### Computed mean nearest-neighbour distance and band gap of films with (11-20) faces

The table lists the mean nearest-neighbour distance and band gap of 9 films with (11-20) faces, which we calculate with r2SCAN in the unnamed code.

<table>
<tr><th>crystal</th><th>crystal structure</th><th>film</th><th>mean nearest-neighbour distance (Å)</th><th>band gap (eV)</th></tr>
<tr><td>BaPdAs(11-20)</td><td>P-6m2</td><td>8.6 Å</td><td>2.734</td><td>0.00</td></tr>
<tr><td>MoP(11-20)</td><td>NiAs type</td><td>12.9 Å</td><td>2.391</td><td>0.00</td></tr>
<tr><td>LiNbO3(11-20)</td><td>R3c</td><td>7.7 Å</td><td>1.873</td><td>3.37</td></tr>
<tr><td>TiCrC2(11-20)</td><td>R-3m</td><td>7.3 Å</td><td>1.973</td><td>0.00</td></tr>
<tr><td>MgCdTe2(11-20)</td><td>P3m1</td><td>11.4 Å</td><td>2.771</td><td>2.40</td></tr>
<tr><td>MoSiC2(11-20)</td><td>P3m1</td><td>4.6 Å</td><td>1.860</td><td>0.00</td></tr>
<tr><td>K2ZnCdBi2(11-20)</td><td>P-6m2</td><td>9.6 Å</td><td>2.956</td><td>0.87</td></tr>
<tr><td>KBrO3(11-20)</td><td>R3m</td><td>11.8 Å</td><td>1.882</td><td>4.58</td></tr>
<tr><td>CuBi(11-20)</td><td>NiAs type</td><td>4.4 Å</td><td>2.588</td><td>0.00</td></tr>
</table>

The mean nearest-neighbour distance does not follow the band gap in any clear way across these crystals. Among the crystals, K2ZnCdBi2(11-20) reaches the largest mean nearest-neighbour distance with 2.956 Å, while MoSiC2(11-20) shows the smallest mean nearest-neighbour distance with 1.860 Å.